The numbers below are calculated, not measured. They give density of states near the Fermi level and maximum atomic spin moment for 13 point defects in crystals that contain platinum, from r2SCAN runs in the unnamed plane-wave code. Before these runs, the structures were relaxed with a different method, PBEsol.

| crystal | crystal structure | defect | DOS within 0.4 eV of the Fermi level (states/eV per atom) | max. spin moment of an atom (μB) |
|---|---|---|---|---|
| NiCu3Pt | R3m | 8.33% Mn | 0.570 | 3.88 |
| FeNiPt2 | P4/mmm | Pt-on-Fe antisite, cell of 32 atoms | 0.639 | 3.45 |
| Fe4Ni7Pt5 | P-4m2 | 20% Ag | 0.636 | 3.37 |
| PdPtTe4 | P2/m | Mn-doped, cell of 24 atoms | 0.402 | 3.37 |
| FeNi2Pt | Cmmm | 25% Pd | 0.740 | 3.25 |
| Ni5Pd2Pt | P4/mmm | 25% Fe | 1.010 | 3.21 |
| Fe6PdPt | P4/mmm | Cr-doped, cell of 32 atoms | 0.860 | 3.03 |
| Fe4CoNi2Pt | P4/mmm | Ga-doped, cell of 32 atoms | 0.694 | 2.94 |
| Co3Ni3Pt2 | Pmmm | 8.33% Pd | 0.837 | 2.12 |
| Co2NiPt | Pmmm | C interstitial, cell of 33 atoms | 0.809 | 2.09 |
| PtIr6 | Immm | 25% Co | 0.932 | 2.04 |
| NiPt3 | Cu3Au type | O interstitial, cell of 33 atoms | 1.100 | 1.12 |
| AuPt7 | Fm-3m | Ni-doped, cell of 32 atoms | 1.159 | 1.11 |

The maximum atomic spin moment ranges from 1.11 μB for Ni-doped AuPt7 to 3.88 μB for NiCu3Pt with 8.33% Mn. Crystals with a higher density of states near the Fermi level mostly have a smaller maximum atomic spin moment. It's a tendency, not a rule.

It doesn't hold for every pair. Ni5Pd2Pt with 25% Fe has a density of states near the Fermi level of 1.010 states/eV per atom and the C interstitial in Co2NiPt one of 0.809 states/eV per atom. Still, the maximum atomic spin moment of Ni5Pd2Pt with 25% Fe (3.21 μB) is larger than that of the C interstitial in Co2NiPt (2.09 μB). The mean maximum atomic spin moment is 3.21 μB for the 5 crystals that contain iron. For all others it is 2.37 μB.